**Calculated maximum shift of a host atom, defect formation energy, outward shift of the neighbours and maximum gap near the Fermi level for selenium vacancies**

What follows are calculated maximum shift of a host atom, defect formation energy, outward shift of the neighbours and maximum gap near the Fermi level for 9 selenium vacancies. I did the calculations in the unnamed plane-wave code at the rVV10 level.

\begin{tabular}{lrrrrrr}
\hline
crystal & crystal structure & defect & max. shift of a host atom (Å) & defect formation energy (eV) & mean outward shift of neighbours (Å) & max. gap near the Fermi level (eV) \\
\hline
Ge4TeSe2S & Pm & Se vacancy (site 2 of 2), cell of 31 atoms & 0.49 & 2.23 & -0.5 & 0.355 \\
GeSe & Pnma & Se vacancy, +2\% biaxial strain in the (100) plane, cell of 31 atoms & 0.47 & 2.21 & -0.4 & 0.560 \\
Ge3SnSe3S & Pm & Se vacancy (next to 1 Ge and 2 Sn), cell of 31 atoms & 0.46 & 1.85 & -0.4 & 0.694 \\
GeSb2Te2Se2 & – & Se vacancy (next to 3 Sb), sheet, cell of 27 atoms & 0.19 & 1.62 & -0.1 & 0.250 \\
W3MoSe8 & Imm2 & Se vacancy (site 2 of 4), cell of 23 atoms & 0.11 & 2.91 & -0.1 & 0.567 \\
W2Se3S & P3m1 & Se vacancy (site 1 of 3), cell of 23 atoms & 0.11 & 2.73 & -0.1 & 0.591 \\
W3MoTeSe7 & Cm & Se vacancy (site 3 of 7), cell of 23 atoms & 0.10 & 3.05 & -0.1 & 0.504 \\
WMoSe3S & Pmn2\_1 & Se vacancy (site 3 of 3), cell of 23 atoms & 0.07 & 2.84 & -0.1 & 0.306 \\
WMoSe2S2 & P3m1 & Se vacancy (site 3 of 4), cell of 35 atoms & 0.04 & 2.46 & 0.0 & 0.366 \\
\hline
\end{tabular}

There is a loose tendency for crystals with a larger maximum shift of a host atom to have a smaller outward shift of the neighbours. Split by whether they contain germanium, the crystals give mean maximum shifts of a host atom of 0.40 Å (those 4) and 0.09 Å (the rest). Of all the crystals here, the Se vacancy in Ge4TeSe2S has the largest maximum shift of a host atom, 0.49 Å, and the Se vacancy in WMoSe2S2 the smallest maximum shift of a host atom, 0.04 Å.